## Phosphorus-doped crystals: maximum gap near the Fermi level and maximum atomic spin moment

Calculations with PBE+D3(BJ) in GPAW gave the maximum gap near the Fermi level and maximum atomic spin moment of the 8 phosphorus-doped crystals listed here.

```
crystal	crystal structure	defect	max. gap near the Fermi level (eV)	max. spin moment of an atom (μB)
Al2SeS	P-6m2	P-doped, cell of 32 atoms	0.9	0.127
SnSeS	P3m1	P-doped, cell of 36 atoms	0.2	0.163
ZrSnS4	P3m1	P-doped, cell of 24 atoms	0.6	0.173
BiSI	Pnma	P-doped, cell of 24 atoms	1.2	0.213
SeO2	Pmc2_1	P-doped, cell of 24 atoms	1.0	0.239
ZrSnO4	P-3m1	P-doped, cell of 24 atoms	1.5	0.239
HfSnO4	P-3m1	P-doped, cell of 24 atoms	1.5	0.239
SiS2	Ibam	P-doped, cell of 36 atoms	1.7	0.266
```

The calculated maximum atomic spin moment was largest for P-doped SiS2 (0.266 μB) and smallest for P-doped Al2SeS (0.127 μB). A larger maximum gap near the Fermi level generally went together with a larger maximum atomic spin moment.

Against this tendency, the maximum atomic spin moment of P-doped Al2SeS (0.127 μB) was smaller than that of P-doped SnSeS (0.163 μB), even though its maximum gap near the Fermi level was larger (0.9 eV against 0.2 eV). Of the entries, 5 contain sulfur. Their mean maximum atomic spin moment was 0.188 μB, compared with 0.239 μB for the others.